**Computed values for point defects in crystals that contain oxygen: substitution energy and maximum gap near the Fermi level**

This table gives 14 point defects in crystals that contain oxygen and their substitution energy and maximum gap near the Fermi level. All values come from r2SCAN calculations run in VASP.

\begin{tabular}{lrrrr}
\hline
crystal & crystal structure & defect & substitution energy (eV) & max. gap near the Fermi level (eV) \\
\hline
Ba2TiSnO6 & Fm-3m & Bi-doped, cell of 40 atoms & 3.22 & 0.881 \\
Ta2O5 & Cmmm & Ir-doped, cell of 28 atoms & 9.26 & 1.120 \\
NaNO2 & Imm2 & F-doped, cell of 32 atoms & -0.49 & 1.552 \\
GeNi2O4 & spinel & Bi-doped, cell of 28 atoms & 3.55 & 1.693 \\
SrTiO3 & I4/mcm & Nb-doped, cell of 40 atoms & 1.34 & 2.376 \\
Ga4CdO7 & C2/c & Si-doped, cell of 24 atoms & -1.38 & 2.682 \\
MgGa2O4 & Imma & Sn-doped, cell of 56 atoms & 2.78 & 2.862 \\
NbInO4 & P2/c & Si-doped, cell of 24 atoms & 0.22 & 3.195 \\
Mg5Zn2O7 & C2/m & Al-doped, cell of 42 atoms & -0.81 & 3.695 \\
BaSrZr2O6 & I-42m & Ta-doped, cell of 40 atoms & 2.58 & 3.889 \\
Sr3V2O8 & R-3m & Ca-doped, cell of 52 atoms & 0.40 & 4.073 \\
MgBe3O4 & I-42m & Cu-doped, cell of 64 atoms & 4.91 & 4.452 \\
YTaO4 & P2/c & Sn-doped, cell of 24 atoms & 7.25 & 4.476 \\
CaSO4 & Cmcm & Ag-doped, cell of 48 atoms & 8.80 & 5.609 \\
\hline
\end{tabular}

Among these crystals, the substitution energy is highest for Ir-doped Ta2O5 and lowest for Si-doped Ga4CdO7. The values are 9.26 eV and −1.38 eV. These crystals show no clear trend in the substitution energy with the maximum gap near the Fermi level. The defects are neutral. Their energies are for atoms exchanged with the pure elements.